Values of density and volume per atom obtained for crystals of space group Amm2 that contain silicon

The following table contains the density and volume per atom of 13 crystals of space group Amm2 that contain silicon. These values were obtained by calculation with PBE, run in VASP 6.6.1. The mean atomic mass given in the table was not a result of the calculations but followed from the chemical formula.

| crystal | density (g/cm³) | mean atomic mass (u) | volume per atom (Å³) |
|---|---|---|---|
| PtWSi | 15.01 | 135.67 | 15.007 |
| WSiGe | 10.82 | 94.85 | 14.557 |
| Ni2Pd2Pt2Si3 | 10.78 | 89.40 | 13.766 |
| Ni3PdPt2Si3 | 10.53 | 84.10 | 13.261 |
| ZrHfCo4SiGe3 | 8.68 | 75.14 | 14.375 |
| ZrW3Si8 | 8.08 | 72.29 | 14.852 |
| Zr3Co2WSi3 | 7.82 | 73.29 | 15.560 |
| HfNbSi4 | 6.75 | 63.96 | 15.729 |
| YbZrSi2 | 6.69 | 80.11 | 19.895 |
| ZrTaSi4 | 6.68 | 64.09 | 15.919 |
| Sc3Cu2AuSi3 | 6.14 | 60.35 | 16.314 |
| Si2Ge3C3 | 4.38 | 38.76 | 14.682 |
| Li4SiSnP4 | 2.67 | 29.85 | 18.535 |

The density and the volume per atom generally moved in opposite directions: a higher density mostly went with a smaller volume per atom. This tendency did not hold for PtWSi and ZrHfCo4SiGe3. Although PtWSi had the higher density (15.01 g/cm³ against 8.68 g/cm³), its volume per atom of 15.007 Å³ was larger than the 14.375 Å³ of ZrHfCo4SiGe3. Despite its larger volume per atom, PtWSi had a higher density than ZrHfCo4SiGe3. This followed entirely from its heavier atoms: the mean atomic mass was 135.67 u for PtWSi and 75.14 u for ZrHfCo4SiGe3. Of the crystals in the table, YbZrSi2 had the largest volume per atom, at 19.895 Å³, and Ni3PdPt2Si3 the smallest, at 13.261 Å³. The 3 crystals that contain platinum had a mean volume per atom of 14.011 Å³, compared with 16.042 Å³ for the others. For HfNbSi4 and YbZrSi2, the density was close (6.75 g/cm³ and 6.69 g/cm³), whereas the volume per atom was not: 15.729 Å³ for HfNbSi4 and 19.895 Å³ for YbZrSi2.